# Computed band gaps of selected crystals that contain gallium

Listed here are 10 crystals that contain gallium with their band gaps. The values were calculated with PBEsol, using FLEUR MaX-R8.1. Structural relaxation had been carried out earlier with PBE. Unlike the other columns, the mean atomic mass comes from the formula rather than from the calculations.

| crystal | mean atomic mass (u) | band gap (eV) |
|---|---|---|
| MnGaCo2 (Heusler) | 60.6 | 0.00 |
| GaP (R-3m) | 50.3 | 0.71 |
| YScGa2N4 (R3m) | 41.2 | 0.68 |
| NbGaC2 (P6_3mc) | 46.7 | 0.31 |
| GaSb (wurtzite) | 95.7 | 0.00 |
| GaNi2As (Pmc2_1) | 65.5 | 0.00 |
| GaCu2Ag4Si (R-3m) | 82.0 | 0.00 |
| ScGaN2 (R-3m) | 35.7 | 1.39 |
| Y3Al3Ga2N8 (P3m1) | 37.4 | 1.43 |
| Sc6GaN7 (R-3m) | 31.3 | 0.17 |

On the whole, the mean atomic mass is lower where the band gap is larger. One exception is GaP: its band gap of 0.71 eV is larger than the 0.17 eV of Sc6GaN7, but its mean atomic mass, 50.3 u, is higher than that of Sc6GaN7, 31.3 u. Crystals that contain nitrogen, 4 in number, show a mean band gap of 0.92 eV, compared with 0.17 eV for the rest.

These calculations say nothing about whether each crystal can be prepared, and some of them exist only on paper.